Listed here are 9 crystals that contain barium with their band gaps, as calculated with PBEsol in VASP. The structures used here had been relaxed beforehand with PBE, not with the method of the calculations themselves. Of the quantities listed, only the mean atomic mass is not a calculated value, because it is given by the formula.

<table>
<tr><th>crystal</th><th>band gap (eV)</th><th>mean atomic mass (u)</th></tr>
<tr><td>BaCaNb2O6 (P4/mmm)</td><td>0.000</td><td>45.9</td></tr>
<tr><td>Ba2TiSnO6 (Fm-3m)</td><td>2.654</td><td>53.7</td></tr>
<tr><td>BaZrO3 (cubic perovskite)</td><td>3.048</td><td>55.3</td></tr>
<tr><td>Ba4ZrHfTi2O12 (Amm2)</td><td>2.295</td><td>55.3</td></tr>
<tr><td>BaWO4 (I4_1/a)</td><td>4.631</td><td>64.2</td></tr>
<tr><td>BaSrHf2O6 (Pmm2)</td><td>3.517</td><td>67.8</td></tr>
<tr><td>Ba2ScTaS6 (R-3)</td><td>0.687</td><td>69.3</td></tr>
<tr><td>Ba7CaPb8O24 (Pm-3m)</td><td>0.000</td><td>76.1</td></tr>
<tr><td>BaAg2S2 (P-3m1)</td><td>0.732</td><td>83.4</td></tr>
</table>

In this table the mean atomic mass and the band gap show no clear relation.